Listed below are 14 films with (001) faces, each with its ionisation energy and band gap, all calculated with PBE as implemented in CP2K. The structures used here are those obtained from a previous relaxation with PBEsol.

```
crystal       crystal structure    film  ionisation energy (eV)  band gap (eV)
TaAlO4(001)                C2/m   6.2 Å                    6.81           4.42
ZrGeO4(001)              I4_1/a   7.9 Å                    7.49           3.90
SrHfO3(001)                Pnma  11.5 Å                    5.73           3.81
ScAlO3(001)                Pnma   7.4 Å                    6.61           3.73
Ti2GeO6(001)                 C2   5.9 Å                    6.90           3.32
MgTa2O6(001)           P4_2/mnm  18.4 Å                    7.52           2.79
TiO2(001)                  Pnma  18.0 Å                    6.59           2.70
YNbO4(001)                 P2_1  15.8 Å                    3.51           2.61
HfTiO4(001)             P-42_1m  18.5 Å                    4.94           2.33
NbNO(001)                P2_1/c   5.1 Å                    6.76           1.69
PbI2(001)                rutile   7.1 Å                    5.69           1.64
MnWO4(001)                 P2/c  10.0 Å                    5.34           1.08
ZrS2(001)                P2_1/c   9.3 Å                    5.44           1.08
NbSeBr(001)               F-43m  10.3 Å                    4.68           0.22
```

The band gap is largest for TaAlO4(001), at 4.42 eV, and smallest for NbSeBr(001), at 0.22 eV. A larger band gap is, for the most part, accompanied by a higher ionisation energy. One departure concerns YNbO4(001) and ZrS2(001). With a band gap of 2.61 eV, YNbO4(001) exceeds ZrS2(001) (1.08 eV), while its ionisation energy, at 3.51 eV, is lower than that of ZrS2(001), at 5.44 eV. Another such case is that of TaAlO4(001) and MgTa2O6(001). The band gap of TaAlO4(001), 4.42 eV, is larger than that of MgTa2O6(001), 2.79 eV, whereas the ionisation energy of TaAlO4(001) (6.81 eV) is lower than that of MgTa2O6(001) (7.52 eV). Separating out the 11 crystals that contain oxygen gives a mean band gap of 2.94 eV for this group and 0.98 eV for the others.